Table entries give the product of resistivity and mean free path and c-axis phonon-limited resistivity at 300 K for 17 crystals that contain nitrogen. These values come from r2SCAN calculations carried out in the unnamed code.

```
crystal,structure,resistivity × mean free path (×10⁻¹⁶ Ω m²),c-axis phonon-limited resistivity at 300 K (μΩ cm)
NbMoN,P3m1,6.8,32
HfTiN2,R-3m,7.3,25
Ta2NbCN2,P3m1,14.1,176
Zr2CN,P4/mmm,11.6,13
TiNb2N3,P-6m2,21.1,195
ZrNbN,P3m1,25.9,23
NbN,NiAs type,25.1,16
ZrHfN2,P-6m2,14.1,10
TiTa3N2,P3m1,11.5,15
Sc2N,I4_1/amd,18.7,77
Hf2N,CdI2 type,11.9,38
Ta3NbN2,P3m1,10.1,14
Ti3C2N,P-3m1,13.1,17
Hf3C2N,P-3m1,16.2,15
Zr2HfN3,P-3m1,7.4,18
ZrNbN2,P-6m2,13.5,22
TaNbVN3,P-6,30.2,28
```

The product of resistivity and mean free path ranges from 6.8 ×10⁻¹⁶ Ω m² for NbMoN to 30.2 ×10⁻¹⁶ Ω m² for TaNbVN3. No clear trend connects the product of resistivity and mean free path with the c-axis phonon-limited resistivity at 300 K here.